Calculated maximum gap near the Fermi level, maximum atomic spin moment, change in volume per atom and distance to the site's neighbours of 6 point defects in crystals that contain silicon. Method PBE, program VASP.

```
crystal       crystal structure                      defect  max. gap near the Fermi level (eV)  max. spin moment of an atom (μB)  change in volume (%)  mean distance to neighbours (Å)
Ca2SiCO6                    R32                      25% Na                                 3.7                               0.2                  2.54                           2.5042
SnSiO4                   C222_1  In-doped, cell of 24 atoms                                 2.5                               0.2                  6.17                           2.0562
SiO2                       C2/c   B-doped, cell of 24 atoms                                 5.4                               0.2                 -3.47                           1.4703
NaLiSi2Ge2N6                 Cm                     16.7% C                                 2.3                               0.4                  2.61                           1.8775
HfSiO4                 I4_1/amd  Ta-doped, cell of 36 atoms                                 3.9                               0.7                 -0.10                           2.1798
MnSiN2                   Pna2_1  Bi-doped, cell of 32 atoms                                 0.8                               4.0                  4.66                           2.2518
```

Change in volume per atom is largest for In-doped SnSiO4 (6.17 %) and smallest for B-doped SiO2 (-3.47 %). Mostly, a crystal with a larger maximum gap near the Fermi level has a smaller change in volume per atom. Against the trend, In-doped SnSiO4 has a larger maximum gap near the Fermi level than NaLiSi2Ge2N6 with 16.7% C, 2.5 eV against 2.3 eV, while its change in volume per atom of 6.17 % is larger than the 2.61 % of NaLiSi2Ge2N6 with 16.7% C.